The table covers 7 crystals that contain aluminium. Its columns give the volume per atom, effective hole mass, effective electron mass and minimum optical phonon frequency, as calculated with PBEsol in Quantum ESPRESSO 7.5.

| crystal | volume per atom (Å³) | hole mass (mₑ) | electron mass (mₑ) | min. optical phonon at Γ (cm⁻¹) |
|---|---|---|---|---|
| Sc2AlN3 (Cmc2_1) | 12.1 | 0.4 | 0.483 | 214.8 |
| LiAlTe2 (I-42d) | 29.4 | 0.4 | 0.376 | 45.3 |
| Ga3AlN4 (P-43m) | 11.2 | 0.5 | 0.209 | 188.3 |
| Al2GaAs3 (P3m1) | 22.8 | 0.2 | 0.076 | 58.4 |
| Al2InSbAs2 (I-4m2) | 26.6 | 0.1 | 0.067 | 58.1 |
| AlIn2SbP2 (I-4m2) | 26.2 | 0.1 | 0.057 | 42.3 |
| AlGa2Sb3 (I-4m2) | 28.8 | 0.1 | 0.026 | 52.2 |

The volume per atom of LiAlTe2 is 29.4 Å³. This is the largest value in the table. The volume per atom of Ga3AlN4 is the smallest, at 11.2 Å³. Most crystals with a higher minimum optical phonon frequency show a smaller volume per atom.

AlGa2Sb3 goes against this tendency when set beside AlIn2SbP2. Its minimum optical phonon frequency is higher (52.2 cm⁻¹ against 42.3 cm⁻¹). Its volume per atom is larger (28.8 Å³ against 26.2 Å³). The table holds 3 crystals that contain antimony. The mean volume per atom is 27.2 Å³ for these and 18.9 Å³ for the rest.